Density, band gap and lattice parameter a in a set of crystals of space group P-43m that contain nitrogen

Here we have 7 crystals of space group P-43m that contain nitrogen, and for each of them the density, band gap and lattice parameter a as calculated with AM05. The calculations were run in SIESTA 5.4.2.

```
crystal  density (g/cm³)  band gap (eV)   a (Å)
B4PN3              3.294            1.5  3.8842
Al4PN3             2.950            0.0  4.6699
Ga4PN3             5.391            0.0  4.7679
Sc3InN4            4.336            2.2  4.8921
ScIn3N4            5.986            1.2  4.9807
In4PN3             6.105            0.0  5.2508
In4Sb3N            5.899            0.0  6.1800
```

The density and the lattice parameter a tend to move together. A higher density usually comes with a larger lattice parameter a, but not in every case. One exception is B4PN3 compared with Al4PN3. Although the density of B4PN3 is higher, at 3.294 g/cm³ against 2.950 g/cm³, its lattice parameter a of 3.8842 Å is smaller than the 4.6699 Å of Al4PN3.